Point defects in crystals that contain germanium, maximum gap near the Fermi level and defect formation energy

The table below lists maximum gap near the Fermi level and defect formation energy for 13 point defects in crystals that contain germanium, all calculated with LDA in Quantum ESPRESSO 7.5.

| crystal | crystal structure | defect | max. gap near the Fermi level (eV) | defect formation energy (eV) |
|---|---|---|---|---|
| ZnCu2GeSe4 | I-4 | Se interstitial, cell of 33 atoms | 0.24 | 2.34 |
| SiGe5N8 | I-4 | H interstitial, cell of 29 atoms | 2.40 | 1.69 |
| Ba3GeO5 | I4/mcm | Ba vacancy (8-fold site), cell of 35 atoms | 3.68 | 7.46 |
| Ge2TeS | Cm | Ge vacancy (site 1 of 2), cell of 35 atoms | 0.54 | 0.74 |
| Zn2GeSnO6 | R3 | Ge-on-Sn antisite, cell of 40 atoms | 1.98 | -0.26 |
| Ge3N4 | P6_3/m | N vacancy (site 2 of 2), cell of 27 atoms | 1.52 | 2.71 |
| SiGe3Se4S4 | P1 | Ge vacancy (site 2 of 3), cell of 35 atoms | 0.92 | 2.76 |
| Ti2Pt2SiGe | P-4m2 | Pt-on-Ge antisite, cell of 24 atoms | 0.22 | 2.47 |
| SiGe4 | C2/m | Si-on-Ge antisite (site 2 of 4), cell of 30 atoms | 0.39 | 0.04 |
| GeBiSbTe4 | – | Te vacancy (next to 3 Bi and 3 Ge), sheet, cell of 27 atoms | 0.37 | 1.62 |
| GeO2 | P4_2/mnm | O vacancy, cell of 23 atoms | 1.42 | 5.22 |
| GeSb2Te3Se | – | Te-on-Se antisite, sheet, cell of 28 atoms | 0.27 | 0.22 |
| Zr2SiGeO8 | I-4 | O interstitial, cell of 25 atoms | 3.94 | 1.75 |

There is no obvious pattern linking maximum gap near the Fermi level to defect formation energy among these crystals. Splitting the table: the 4 crystals that contain oxygen average 2.75 eV in maximum gap near the Fermi level, the rest 0.76 eV. Of all crystals in the table, the O interstitial in Zr2SiGeO8 has the largest maximum gap near the Fermi level (3.94 eV) and the Pt-on-Ge antisite in Ti2Pt2SiGe the smallest maximum gap near the Fermi level (0.22 eV). Defect energies are for neutral defects, with atoms exchanged with the pure elements.